### Films that contain oxygen: band gap, surface energy and electron affinity

In this section I turn to 12 films that contain oxygen. Their band gap, surface energy and electron affinity, as listed below, come from calculations with LDA that I carried out in SIESTA.

<table>
<tr><th>crystal</th><th>crystal structure</th><th>film</th><th>band gap (eV)</th><th>surface energy (J/m²)</th><th>electron affinity (eV)</th></tr>
<tr><td>LiBiO3(11-20)</td><td>R-3c</td><td>5.4 Å</td><td>0.304</td><td>1.2</td><td>6.8</td></tr>
<tr><td>Rh2O3(0001)</td><td>R-3c</td><td>9.3 Å</td><td>0.377</td><td>1.9</td><td>4.8</td></tr>
<tr><td>SnSiO4(010)</td><td>Cmmm</td><td>9.7 Å</td><td>1.180</td><td>1.6</td><td>6.1</td></tr>
<tr><td>Bi2SeO2(101)</td><td>I4/mmm</td><td>11.2 Å</td><td>1.212</td><td>0.8</td><td>3.5</td></tr>
<tr><td>ZnO(10-10)</td><td>wurtzite</td><td>8.4 Å</td><td>1.240</td><td>1.4</td><td>4.9</td></tr>
<tr><td>TaVO5(010)</td><td>P2_1/m</td><td>7.4 Å</td><td>1.602</td><td>0.8</td><td>5.2</td></tr>
<tr><td>ZnSiO3(100)</td><td>C2/m</td><td>11.8 Å</td><td>1.743</td><td>2.1</td><td>5.1</td></tr>
<tr><td>Ca2SnO4(100)</td><td>Pbam</td><td>8.6 Å</td><td>1.747</td><td>1.9</td><td>4.0</td></tr>
<tr><td>Ga2O3(100)</td><td>C2/m</td><td>11.9 Å</td><td>2.267</td><td>0.9</td><td>5.1</td></tr>
<tr><td>Mg4CdO5(010)</td><td>Immm</td><td>6.5 Å</td><td>2.359</td><td>1.1</td><td>2.8</td></tr>
<tr><td>Sr2TiSnO6(100)</td><td>I4/m</td><td>5.5 Å</td><td>3.227</td><td>1.3</td><td>2.3</td></tr>
<tr><td>LiNbO3(11-20)</td><td>R3c</td><td>5.1 Å</td><td>3.487</td><td>1.3</td><td>3.4</td></tr>
</table>

The surface energy gives little indication of the band gap here. The two do not appear to be related in any clear way.